This table lists 9 single layers together with their density of states near the Fermi level and maximum atomic spin moment, each computed with vdW-DF-cx as implemented in SIESTA.

```
crystal  DOS within 0.2 eV of the Fermi level (states/eV per atom)  max. spin moment of an atom (μB)
VMoSe4                                                         0.5                              0.64
VSnS4                                                          0.4                              0.76
VPt2S6                                                         0.4                              1.12
NiCuBr4                                                        0.8                              1.33
VPt2Se6                                                        0.6                              1.42
VPt2Te6                                                        0.6                              1.87
Zn2FeO6                                                        1.2                              2.16
V2FeO6                                                         0.7                              3.13
FeNiBr4                                                        0.8                              3.58
```

Of the crystals considered, FeNiBr4 has the largest maximum atomic spin moment, at 3.58 μB, whereas VMoSe4 has the smallest, at 0.64 μB. A higher density of states near the Fermi level is, for the most part, accompanied by a larger maximum atomic spin moment. Comparing NiCuBr4 with VPt2Te6 illustrates a departure from the trend. With a density of states near the Fermi level of 0.8 states/eV per atom against 0.6 states/eV per atom, NiCuBr4 might be expected to follow the pattern, yet its maximum atomic spin moment of 1.33 μB is smaller than the 1.87 μB found for VPt2Te6. The mean maximum atomic spin moment is 2.96 μB for the 3 crystals that contain iron and 1.19 μB for all others.